The table below gives the maximum gap near the Fermi level and maximum atomic spin moment for 11 barium vacancies. All values were obtained from PBE calculations carried out in VASP.

```
crystal     crystal structure                                      defect  max. gap near the Fermi level (eV)  max. spin moment of an atom (μB)
BaZrO3                 I4/mcm                Ba vacancy, cell of 29 atoms                               3.155                               0.1
BaS2                     C2/c                Ba vacancy, cell of 23 atoms                               1.456                               0.1
BaTiO3                    R3m                Ba vacancy, cell of 34 atoms                               2.518                               0.1
Ba2CaMoO6                I4/m                Ba vacancy, cell of 39 atoms                               2.195                               0.1
Ba2SnPbO6                C2/m                Ba vacancy, cell of 29 atoms                               1.089                               0.1
Ba2TiO4                I4/mmm                Ba vacancy, cell of 34 atoms                               1.892                               0.1
Ba2LuNbO6               Fm-3m                Ba vacancy, cell of 29 atoms                               2.927                               0.2
Ba3Hf2SnO9              P-3m1  Ba vacancy (site 2 of 2), cell of 29 atoms                               3.812                               0.2
BaO2                   I4/mmm                Ba vacancy, cell of 23 atoms                               2.332                               0.3
BaPdF4                 I4/mcm                Ba vacancy, cell of 23 atoms                               1.500                               0.4
BaFe2S4                  I4/m                Ba vacancy, cell of 27 atoms                               0.215                               2.3
```

Values of the maximum gap near the Fermi level span the interval between 0.215 eV, found for the Ba vacancy in BaFe2S4, and 3.812 eV, found for the Ba vacancy in Ba3Hf2SnO9. We find no evident connection between the maximum atomic spin moment and the maximum gap near the Fermi level for this set of crystals. For the 8 crystals that contain oxygen, we obtain a mean maximum gap near the Fermi level of 2.490 eV, while the rest average 1.057 eV.